This brief covers 6 crystals of space group P4mm. For each, it gives lattice parameter a, Fermi velocity and maximum atomic spin moment. The values come from LDA calculations run in CP2K 2026.2.

```
crystal  a (Å)  mean Fermi velocity (×10⁵ m/s)  max. spin moment of an atom (μB)
Cr2TeSe   3.49                            2.23                               0.4
Co2SeS    3.53                            2.24                               0.0
Cr2SeS    3.40                            2.33                               0.3
Mn2TeSe   3.55                            2.73                               1.7
Fe2TeSe   3.52                            2.80                               2.1
Mn2SeS    3.47                            2.82                               1.5
```

At the top of the maximum atomic spin moment range is Fe2TeSe, with 2.1 μB. At the bottom is Co2SeS, with 0.0 μB. Sorting by Fermi velocity roughly sorts by maximum atomic spin moment too. The crystals with a higher Fermi velocity mostly show a larger maximum atomic spin moment. Co2SeS goes against this trend. Its Fermi velocity is higher than that of Cr2TeSe, 2.24 ×10⁵ m/s against 2.23 ×10⁵ m/s. Yet its maximum atomic spin moment is smaller, 0.0 μB against 0.4 μB. Split the table by whether the crystals contain sulfur. The 3 that do average 0.6 μB in maximum atomic spin moment. The rest average 1.4 μB.